## Minimum direct gap and volume per atom results for crystals that contain calcium

This record gives calculated minimum direct gap and volume per atom for 10 crystals that contain calcium. The calculations were run in CP2K with PBE.

| crystal | structure | minimum direct gap (eV) | volume per atom (Å³) |
|---|---|---|---|
| CaMgO2 | R-3m | 4.060 | 12.0 |
| CaTiO3 | Amm2 | 2.945 | 12.0 |
| CaHF | half-Heusler | 5.094 | 13.7 |
| CaO | rock salt | 4.156 | 14.2 |
| BaCaHf2O6 | Amm2 | 3.929 | 14.2 |
| CaLa2ZrO6 | P2_1/c | 4.576 | 14.9 |
| CaTiSeO2 | Amm2 | 2.308 | 16.8 |
| CaHgF4 | Cmmm | 2.521 | 17.1 |
| CaLiP | P-62m | 1.539 | 19.6 |
| Ca4Te3Se | Pm-3m | 1.740 | 31.2 |

The minimum direct gap was largest for CaHF (5.094 eV) and smallest for CaLiP (1.539 eV). A larger volume per atom mostly went together with a smaller minimum direct gap. Against the tendency, CaLa2ZrO6 shows a larger volume per atom than CaTiO3 (14.9 Å³ vs. 12.0 Å³), while its minimum direct gap is larger (4.576 eV vs. 2.945 eV).